### Computed mean nearest-neighbour distance and surface energy for films with (0001) faces

The table below gives the mean nearest-neighbour distance and surface energy of 7 films with (0001) faces. All values were obtained from PBEsol calculations carried out in VASP.

| crystal | crystal structure | film | mean nearest-neighbour distance (Å) | surface energy (J/m²) |
|---|---|---|---|---|
| Sc(0001) | hcp | 7.6 Å | 3.10 | 1.371 |
| NbSi2(0001) | P6_422 | 13.1 Å | 2.57 | 2.523 |
| BaSn3(0001) | P6_3/mmc | 10.8 Å | 3.14 | 0.415 |
| MoSi2(0001) | P6_222 | 8.8 Å | 2.49 | 2.300 |
| In(0001) | P6_3/mmc | 13.6 Å | 3.28 | 0.452 |
| SiO2(0001) | P3_221 | 12.7 Å | 1.60 | 2.407 |
| VSi2(0001) | P6_422 | 6.3 Å | 2.47 | 2.405 |

Crystals with a higher surface energy generally have a smaller mean nearest-neighbour distance. The comparison of NbSi2(0001) with VSi2(0001) runs counter to this trend. Although NbSi2(0001) has the higher surface energy of the two (2.523 J/m² against 2.405 J/m²), its mean nearest-neighbour distance is larger (2.57 Å against 2.47 Å). NbSi2(0001) shows the highest surface energy (2.523 J/m²) and BaSn3(0001) the lowest (0.415 J/m²).